# Table of volume per atom, density and density of states near the Fermi level for crystals of space group Cmcm

Using Quantum ESPRESSO at the LDA level, we calculated the volume per atom, density and density of states near the Fermi level of 14 crystals of space group Cmcm. The results are tabulated below. Unlike the other columns, the mean atomic mass requires no calculation, as it is fixed by the formula.

| crystal | mean atomic mass (u) | volume per atom (Å³) | density (g/cm³) | DOS within 0.2 eV of the Fermi level (states/eV per atom) |
|---|---|---|---|---|
| TiTa2 | 136.6 | 16.690 | 13.59 | 1.681 |
| YGe | 80.8 | 21.401 | 6.27 | 0.486 |
| YGa | 79.3 | 22.352 | 5.89 | 0.868 |
| TaSi2 | 79.0 | 14.455 | 9.08 | 0.411 |
| NbSi | 60.5 | 14.847 | 6.77 | 0.547 |
| ZrSi | 59.7 | 16.910 | 5.86 | 0.272 |
| YSi | 58.5 | 20.573 | 4.72 | 0.533 |
| TiNi | 53.3 | 12.851 | 6.88 | 0.689 |
| ZrSi2 | 49.1 | 16.025 | 5.09 | 0.221 |
| AlMoB | 44.6 | 11.239 | 6.59 | 0.230 |
| TiSi | 38.0 | 14.158 | 4.45 | 0.364 |
| TiSi2 | 34.7 | 13.609 | 4.23 | 0.258 |
| VAlB | 29.6 | 10.500 | 4.68 | 0.616 |
| NiHO2 | 22.9 | 7.475 | 5.09 | 0.315 |

There is a broad tendency for a higher mean atomic mass to go with a larger volume per atom. Compare TaSi2 with YSi: the former has the higher mean atomic mass, at 79.0 u against 58.5 u, but its volume per atom of 14.455 Å³ is smaller than the 20.573 Å³ of YSi. The largest volume per atom in the table belongs to YGa, at 22.352 Å³, and the smallest to NiHO2, at 7.475 Å³. Although the mean atomic mass of YGa (79.3 u) is close to that of TaSi2 (79.0 u), their volume per atom differs markedly: 22.352 Å³ against 14.455 Å³. The mean volume per atom is 21.442 Å³ among the 3 crystals that contain yttrium and 13.524 Å³ among the rest.